The table below collects the calculated mean nearest-neighbour distance and surface energy of 9 films with (110) faces, obtained with Stillinger-Weber in LAMMPS.

<table>
<tr><th>crystal</th><th>crystal structure</th><th>film</th><th>mean nearest-neighbour distance (Å)</th><th>surface energy (J/m²)</th></tr>
<tr><td>GaN(110)</td><td>zinc blende</td><td>7.9 Å</td><td>1.9538</td><td>2.4</td></tr>
<tr><td>ZnS(110)</td><td>zinc blende</td><td>15.1 Å</td><td>2.3397</td><td>1.2</td></tr>
<tr><td>CdS(110)</td><td>zinc blende</td><td>10.5 Å</td><td>2.5266</td><td>0.9</td></tr>
<tr><td>Cd2SeS(110)</td><td>I-42d</td><td>8.4 Å</td><td>2.5521</td><td>0.8</td></tr>
<tr><td>CdSe(110)</td><td>zinc blende</td><td>11.0 Å</td><td>2.6197</td><td>0.8</td></tr>
<tr><td>HgS(110)</td><td>zinc blende</td><td>8.3 Å</td><td>2.5365</td><td>0.7</td></tr>
<tr><td>CdTe(110)</td><td>zinc blende</td><td>9.3 Å</td><td>2.8172</td><td>0.6</td></tr>
<tr><td>HgSe(110)</td><td>zinc blende</td><td>6.6 Å</td><td>2.6344</td><td>0.5</td></tr>
<tr><td>HgTe(110)</td><td>zinc blende</td><td>7.0 Å</td><td>2.7971</td><td>0.4</td></tr>
</table>

With 2.4 J/m², GaN(110) has the highest surface energy in the table, and HgTe(110) has the lowest, at 0.4 J/m². As a rule, the surface energy tends to be lower where the mean nearest-neighbour distance is larger.

An exception appears with CdSe(110) and HgS(110). Although CdSe(110) has the larger mean nearest-neighbour distance (2.6197 Å against 2.5365 Å), its surface energy of 0.8 J/m² is higher than the 0.7 J/m² of HgS(110). The 3 crystals that contain mercury have a mean surface energy of 0.5 J/m², the others one of 1.1 J/m².